The following values of mean nearest-neighbour distance, band gap, layer spacing and energy above the bulk for 8 sheets that contain selenium are calculated, not measured. The calculations used r2SCAN+rVV10 as implemented in the unnamed plane-wave code.

```
crystal         form  mean nearest-neighbour distance (Å)  band gap (eV)  layer spacing (Å)  energy above the bulk (J/m²)
GaInSe2     4 layers                                 2.51           1.37             4.9014                         0.388
Ge2SnSe3S3  2 layers                                 2.49           0.49             6.0914                         0.294
HfSe2       2 layers                                 2.67           0.88             6.2212                         0.314
Hf3SnSe8    2 layers                                 2.68           0.00             6.2689                         0.296
TaMoSe4     3 layers                                 2.55           0.00             6.4122                         0.435
AgBiP2Se6   3 layers                                 2.33           1.72             6.6788                         0.280
TiNbSe      2 layers                                 2.65           0.00             9.8660                         0.532
SnPbTeSe2   3 layers                                 2.84           0.00            10.1204                         0.388
```

Splitting the table, the 3 crystals that contain tin give a mean band gap of 0.16 eV, while the others give 0.79 eV. There is a broad tendency for the mean nearest-neighbour distance to fall as the band gap rises, with some exceptions. HfSe2 does not follow this pattern: its band gap is larger than that of TaMoSe4 (0.88 eV against 0.00 eV), yet its mean nearest-neighbour distance is larger (2.67 Å against 2.55 Å).